The table lists the change in volume per atom and substitution energy of 11 point defects in crystals that contain bismuth, calculated with r2SCAN+rVV10 in the unnamed plane-wave code.

```
crystal,crystal structure,defect,change in volume (%),substitution energy (eV)
Bi3SbSe3,P2_1/m,"As-doped, cell of 28 atoms",1.4,0.81
Bi4Te3,R-3m,"P-doped, cell of 28 atoms",-2.0,0.89
Bi3SbTe6,R3m,"Ge-doped, cell of 40 atoms",-1.7,0.83
Ge3Bi2Te6,R3m,"Se-doped, cell of 33 atoms",-0.8,-0.34
BaBBiS4,P-1,"Zn-doped, cell of 42 atoms",0.4,1.83
BiAs2S4,P1,"Te-doped, cell of 28 atoms",1.8,1.78
Li2MgBi,P4/mmm,"Sb-doped, cell of 32 atoms",-0.9,-0.34
LaBiTeO2,I4mm,"Pb-doped, cell of 25 atoms",2.7,0.18
Bi3SbTe5Se,Cm,"Hg-doped, cell of 40 atoms",-0.3,0.53
BiVO4,I4_1/a,"Ge-doped, cell of 24 atoms",-1.3,1.92
Bi4Sb2Te8S,C2/m,"Ge-doped, cell of 30 atoms",-1.9,0.90
```

The largest change in volume per atom in the table belongs to Pb-doped LaBiTeO2, 2.7 %, the smallest to P-doped Bi4Te3, -2.0 %. The change in volume per atom does not follow the substitution energy in any clear way here. All defects are neutral. Their energies assume that atoms are exchanged with the pure elements.